The table below lists the density and mean nearest-neighbour distance of 10 crystals that contain tantalum, calculated with PBE in Quantum ESPRESSO. The mean atomic mass requires no calculation of the crystal, as it is fixed by the chemical formula.

| crystal | density (g/cm³) | mean nearest-neighbour distance (Å) | mean atomic mass (u) |
|---|---|---|---|
| TaCoRhIr (Pmmm) | 15.8 | 2.70 | 134 |
| Ta2CN (C2/m) | 14.6 | 2.20 | 97 |
| Ta3Nb (Fm-3m) | 14.5 | 2.87 | 159 |
| TaNbWC3 (P-6) | 11.5 | 2.13 | 82 |
| TaNb2Co8Mo (P-4m2) | 10.3 | 2.49 | 78 |
| ZrTaC2 (P2/m) | 10.2 | 2.27 | 74 |
| TaGa3 (I4/mmm) | 10.1 | 2.71 | 98 |
| Ta3Al5 (Pmmm) | 8.6 | 2.77 | 85 |
| TiTaSi4 (F222) | 6.5 | 2.55 | 57 |
| TaSbO5 (Amm2) | 6.4 | 1.94 | 55 |

In general, the mean nearest-neighbour distance is larger where the mean atomic mass is higher, with some exceptions. Not every pair follows the trend, however. Ta2CN has a higher mean atomic mass than TiTaSi4, with 97 u compared with 57 u, but its mean nearest-neighbour distance of 2.20 Å is smaller than the 2.55 Å of TiTaSi4.

The comparison of TaCoRhIr with Ta3Al5 gives a further counterexample. Here TaCoRhIr has the higher mean atomic mass (134 u versus 85 u), and its mean nearest-neighbour distance, at 2.70 Å, is nevertheless smaller than the value of 2.77 Å for Ta3Al5. At the two ends of the range in mean nearest-neighbour distance are TaSbO5, with 1.94 Å, and Ta3Nb, with 2.87 Å.